Point defects in crystals that contain arsenic compared by substitution energy, change in volume per atom and distance to the site's neighbours

Below are the substitution energy, change in volume per atom and distance to the site's neighbours of 14 point defects in crystals that contain arsenic, all calculated in UPET 0.3.1 at the PET-MAD-S 1.6 level.

```
crystal     crystal structure                      defect  substitution energy (eV)  change in volume (%)  mean distance to neighbours (Å)
NaCuAs               P6_3/mmc  Zr-doped, cell of 24 atoms                      -2.1                -6.463                             2.96
Al4Ga2As5P                 Cm  Sb-doped, cell of 36 atoms                       1.0                 1.487                             2.59
SrAg4SbAs                 R3m  Ge-doped, cell of 28 atoms                       0.7                -0.157                             2.70
Al2SbAs                   R3m  Zn-doped, cell of 28 atoms                       0.6                -0.327                             2.55
NiPtAs4                P2_1/c  Ge-doped, cell of 24 atoms                       0.4                -0.068                             2.47
LaAs                rock salt  Zr-doped, cell of 54 atoms                       1.4                -1.158                             2.88
Al2In2AsP3               Pmm2  Zn-doped, cell of 32 atoms                       0.9                -0.164                             2.40
Y2AsBr3                P4/mmm  Sn-doped, cell of 24 atoms                       1.8                 2.749                             3.11
Cu3AsS4                 P-43m  Si-doped, cell of 32 atoms                      -2.1                -1.306                             2.16
CaMgZn4As4               P2/m  Lu-doped, cell of 40 atoms                       0.3                -0.665                             2.89
SrCu4As2                 R-3m   Y-doped, cell of 28 atoms                      -0.2                -2.385                             3.23
Ga6AsP5                  P3m1  Se-doped, cell of 36 atoms                       0.1                 1.032                             2.55
Ga3SbAs2                 P3m1   S-doped, cell of 36 atoms                      -0.6                -1.269                             2.51
TaNbAsP                  Imm2  Si-doped, cell of 36 atoms                       0.6                -0.216                             2.59
```

For the 3 crystals that contain copper, the substitution energy averages -1.5 eV. For the others it averages 0.7 eV. The substitution energy mostly rises with the change in volume per atom: a larger change in volume per atom tends to come with a higher substitution energy. Se-doped Ga6AsP5 goes against this: its change in volume per atom is larger than that of Zr-doped LaAs (1.032 % against -1.158 %), yet its substitution energy is lower (0.1 eV against 1.4 eV).